## Minimum optical phonon frequency and maximum zone-centre phonon frequency without LO shift of crystals that contain antimony

The table listed the minimum optical phonon frequency and maximum zone-centre phonon frequency without LO shift of 14 crystals that contain antimony, calculated with PBEsol in ABINIT 10.8.3. The mean atomic mass was not a calculated result. It followed directly from the chemical formula.

| crystal | structure | min. optical phonon at Γ (cm⁻¹) | mean atomic mass (u) | max. phonon at Γ, no LO shift (cm⁻¹) |
|---|---|---|---|---|
| SrSb2O6 | P-31m | 123.90 | 47.5 | 638 |
| Ca3SbN | Pm-3m | 108.22 | 51.2 | 317 |
| Al2SbP | R3m | 70.23 | 51.7 | 415 |
| Al4SbAs3 | I-42m | 81.54 | 56.8 | 368 |
| AlSb2P3 | I-4m2 | -39.57 | 60.6 | 424 |
| AlGaSbP | P3m1 | 45.27 | 62.4 | 418 |
| Al2SbAs | P3m1 | 55.56 | 62.7 | 354 |
| AlInSbP | P3m1 | 35.98 | 73.6 | 405 |
| Al2Ga2Sb3P | Pm | 38.89 | 73.7 | 401 |
| In6SbP5 | P3m1 | 25.98 | 80.5 | 323 |
| Ga3Sb2P | Imm2 | 56.57 | 80.6 | 349 |
| Ga2SbAs | P3m1 | 40.89 | 84.0 | 249 |
| GaAlSb2 | I-42d | 55.79 | 85.1 | 314 |
| Cu3SbTe4 | P-43m | 47.24 | 102.8 | 176 |

The crystals with the higher mean atomic mass generally had the lower maximum zone-centre phonon frequency without LO shift. Compared with Ca3SbN, AlInSbP had a higher mean atomic mass, 73.6 u against 51.2 u, but a higher maximum zone-centre phonon frequency without LO shift, 405 cm⁻¹ against 317 cm⁻¹, contrary to the tendency. Of the crystals listed, SrSb2O6 had the highest maximum zone-centre phonon frequency without LO shift, 638 cm⁻¹, and Cu3SbTe4 had the lowest maximum zone-centre phonon frequency without LO shift, 176 cm⁻¹. Imaginary frequencies were listed as negative numbers in the phonon table. Where one appeared, the structure was not stable in the form given.